Table of maximum atomic spin moment, work function and density of states near the Fermi level for films with (10-10) faces

This table covers 6 films with (10-10) faces. Its columns give the maximum atomic spin moment, work function and density of states near the Fermi level. The numbers come from PBEsol calculations run in SIESTA. The crystal structures were relaxed before these calculations. This was done with another method, PBE.

| crystal | crystal structure | film | max. spin moment of an atom (μB) | work function (eV) | DOS within 0.2 eV of the Fermi level (states/eV per atom) |
|---|---|---|---|---|---|
| CoRu(10-10) | P-3m1 | 9.2 Å | 1.8 | 4.63 | 1.2 |
| CrSb(10-10) | NiAs type | 3.5 Å | 3.5 | 4.74 | 1.1 |
| NbMnAs2(10-10) | P-3m1 | 12.4 Å | 3.6 | 4.75 | 0.7 |
| MnCdTe2(10-10) | P-3m1 | 7.3 Å | 4.3 | 4.89 | 0.3 |
| Co2Rh(10-10) | CdI2 type | 9.0 Å | 2.0 | 4.43 | 1.3 |
| CoRh(10-10) | R-3m | 6.1 Å | 2.1 | 4.43 | 1.6 |

Take the 3 crystals that contain cobalt. Their work function averages 4.50 eV. The other crystals average 4.79 eV. Now compare the work function with the density of states near the Fermi level. Crystals with a larger work function mostly have a lower density of states near the Fermi level. This is a tendency, not a strict rule.